The values of band gap, electron affinity and ionisation energy in this table are calculated, not measured. They come from r2SCAN+rVV10 runs in VASP 6.6.1 for 12 sheets that contain zirconium. All calculations start from structures that had been relaxed with PBE+D3(BJ).

| crystal | form | band gap (eV) | electron affinity (eV) | ionisation energy (eV) |
|---|---|---|---|---|
| ZrHfN2Cl2 | single layer | 2.37 | 4.561 | 6.9 |
| ZrBrN | turned 180°, Br over N | 1.82 | 4.687 | 6.5 |
| ZrHfSe4 | single layer | 0.71 | 5.133 | 5.8 |
| Zr2HfSe6 | single layer | 0.71 | 5.139 | 5.9 |
| ZrHf3Se8 | 2 layers | 0.67 | 5.144 | 5.8 |
| ZrHf4S10 | 2 layers | 1.41 | 5.259 | 6.7 |
| ZrHfS4 | single layer | 1.42 | 5.273 | 6.7 |
| ZrSe2 | 5 layers | 0.46 | 5.364 | 5.8 |
| ZrS2 | parallel, S over Zr | 1.22 | 5.479 | 6.7 |
| ZrSeS | 4 layers | 0.37 | 5.862 | 6.2 |
| ZrSnSe2S2 | 2 layers | 0.00 | 6.382 | 6.4 |
| ZrSnS4 | 3 layers | 0.42 | 6.443 | 6.9 |

The band gap is largest for ZrHfN2Cl2, with 2.37 eV. It is smallest for ZrSnSe2S2, with 0.00 eV. Sorting by electron affinity roughly sorts by band gap in the opposite direction. The match is not exact. ZrHfS4 and ZrHfSe4 do not fit the tendency. The electron affinity is 5.273 eV for ZrHfS4 and 5.133 eV for ZrHfSe4. The band gap is 1.42 eV for ZrHfS4 and 0.71 eV for ZrHfSe4, so the band gap of ZrHfS4 is larger. ZrS2 and ZrHf3Se8 form a further exception. ZrS2 has the larger electron affinity, 5.479 eV against 5.144 eV, yet its band gap is larger, 1.22 eV against 0.67 eV. Averaged over the 6 crystals that contain selenium, the band gap is 0.49 eV. Averaged over all others, it is 1.44 eV.